## Calculated Debye temperature, maximum zone-centre phonon frequency without LO shift and Young's modulus for crystals of three elements

Calculations with MACE-MPA-0 in MACE 0.3.16 give the Debye temperature, maximum zone-centre phonon frequency without LO shift and Young's modulus of the 12 crystals of three elements shown in the table.

```
crystal,elastic Debye temperature (K),"max. phonon at Γ, no LO shift (cm⁻¹)",Young's modulus (GPa)
Fe9CoPd2 (P4/mmm),410.59,255,185
Ta3NbRu4 (I4/mmm),297.37,206,182
PdPtSi2 (P2_1/m),348.32,349,174
Ni4WMo3 (P-6m2),282.22,193,123
TaNbN2 (P3m1),301.65,480,121
Li4GeO4 (P-1),589.71,728,111
Ga7As3P4 (R3m),351.60,357,102
AlGa4As5 (Cm),307.40,332,87
In2NiAg (P2/m),237.25,198,80
Pb5Se4S (I4/mmm),181.19,210,57
Pb6Te5Se (P-3m1),165.37,148,53
In4Sb3P (P-43m),190.06,271,47
```

Of all entries, Li4GeO4 has the highest maximum zone-centre phonon frequency without LO shift (728 cm⁻¹) and Pb6Te5Se the lowest (148 cm⁻¹). A higher maximum zone-centre phonon frequency without LO shift mostly goes with a higher Debye temperature in this table. The trend does not hold for every pair. TaNbN2 has the higher maximum zone-centre phonon frequency without LO shift (480 cm⁻¹ against 255 cm⁻¹), yet its Debye temperature is lower than that of Fe9CoPd2 (301.65 K against 410.59 K).